**Band gap, effective electron mass and effective hole mass of crystals of three elements**

Band gap, effective electron mass and effective hole mass of 7 crystals of three elements, from PBE calculations in GPAW 26.7.0 with local orbitals. Geometries come from a relaxation with PBEsol. Mean atomic mass comes from the formula alone.

| crystal | structure | band gap (eV) | electron mass (mₑ) | mean atomic mass (u) | hole mass (mₑ) |
|---|---|---|---|---|---|
| NaBiTe2 | R3m | 0.897 | 0.36 | 121.8 | 0.29 |
| ZrCoSb | half-Heusler | 1.094 | 1.67 | 90.6 | 1.23 |
| HfPbO3 | I4/m | 2.334 | 0.38 | 86.7 | 1.12 |
| Zn4TeSe3 | Cm | 0.962 | 0.10 | 78.3 | 0.26 |
| Cu2ICl | P-4m2 | 0.633 | 0.16 | 72.4 | 0.55 |
| WSnO5 | Pmn2_1 | 0.630 | 0.66 | 54.6 | 2.49 |
| MgZn5O6 | Cm | 1.136 | 0.19 | 37.3 | 0.61 |

ZrCoSb has the largest effective electron mass (1.67 mₑ), and Zn4TeSe3 has the smallest effective electron mass (0.10 mₑ). Where effective electron mass is larger, effective hole mass is mostly larger as well. Against the trend, NaBiTe2 has a larger effective electron mass than Cu2ICl, 0.36 mₑ against 0.16 mₑ, while its effective hole mass of 0.29 mₑ is smaller than the 0.55 mₑ of Cu2ICl.